### Table of mean nearest-neighbour distance, Fermi velocity and formation energy for crystals that contain indium

Listed in this table are 7 crystals that contain indium, together with their mean nearest-neighbour distance, Fermi velocity and formation energy. All values were calculated with PBEsol using SIESTA 5.4.2.

| crystal | structure | mean nearest-neighbour distance (Å) | mean Fermi velocity (×10⁵ m/s) | formation energy (eV/atom) |
|---|---|---|---|---|
| LaIn3 | Cu3Au type | 3.332 | 5.89 | -0.509 |
| InAu | P4/mmm | 2.932 | 13.40 | -0.125 |
| InAu2 | I4/mmm | 2.887 | 11.21 | -0.147 |
| InCuAg | I4mm | 2.713 | 12.06 | 0.048 |
| In2Co | P4/mmm | 2.650 | 4.53 | 0.049 |
| NbInNi2 | P4/mmm | 2.632 | 3.05 | -0.138 |
| InSi | wurtzite | 2.568 | 7.99 | 0.485 |

Taken as a whole, the table shows a lower formation energy for crystals whose mean nearest-neighbour distance is larger. An exception is found in InCuAg and NbInNi2. The mean nearest-neighbour distance of InCuAg is larger (2.713 Å against 2.632 Å), but its formation energy, at 0.048 eV/atom, is higher than that of NbInNi2, at -0.138 eV/atom. Of the crystals in the table, InSi has the highest formation energy, at 0.485 eV/atom, and LaIn3 the lowest, at -0.509 eV/atom.